## Mean nearest-neighbour distance, effective electron mass and Poisson's ratio for a set of crystals of space group I-4m2

For each of 15 crystals of space group I-4m2, mean nearest-neighbour distance, effective electron mass and Poisson's ratio are given. These were obtained with PBEsol, run in VASP.

| crystal | mean nearest-neighbour distance (Å) | electron mass (mₑ) | Poisson's ratio |
|---|---|---|---|
| SrLiGaP2 | 2.602 | 0.3 | 0.291 |
| Al3Sb2P | 2.540 | 0.2 | 0.278 |
| Mg3Hg2S5 | 2.477 | 0.2 | 0.368 |
| Zn2CdS3 | 2.362 | 0.1 | 0.334 |
| Al2InSbAs2 | 2.543 | 0.1 | 0.278 |
| AlGa2As2P | 2.412 | 0.1 | 0.252 |
| MgZn4O5 | 1.972 | 0.2 | 0.368 |
| Al4GaAs3N2 | 2.215 | 0.2 | 0.287 |
| ScTaGe2O8 | 1.803 | 1.3 | 0.316 |
| ThHfSi2O8 | 1.742 | 1.7 | 0.326 |
| ZnCd2S3 | 2.431 | 0.1 | 0.356 |
| ZrHfO4 | 2.057 | 0.6 | 0.393 |
| ZnCd2Te3 | 2.727 | 0.1 | 0.333 |
| ZnCd2Se3 | 2.547 | 0.1 | 0.351 |
| Mg5TeSe4 | 2.598 | 0.2 | 0.359 |

The effective electron mass and the Poisson's ratio appear unrelated here. Of all entries, ZrHfO4 has the highest Poisson's ratio (0.393) and AlGa2As2P the lowest (0.252).

The mean Poisson's ratio is 0.274 for the 4 crystals that contain aluminium and 0.345 for all others. Down one group of the periodic table, with all else fixed, the Poisson's ratio decreases steadily: ZnCd2S3 0.356, ZnCd2Se3 0.351, ZnCd2Te3 0.333.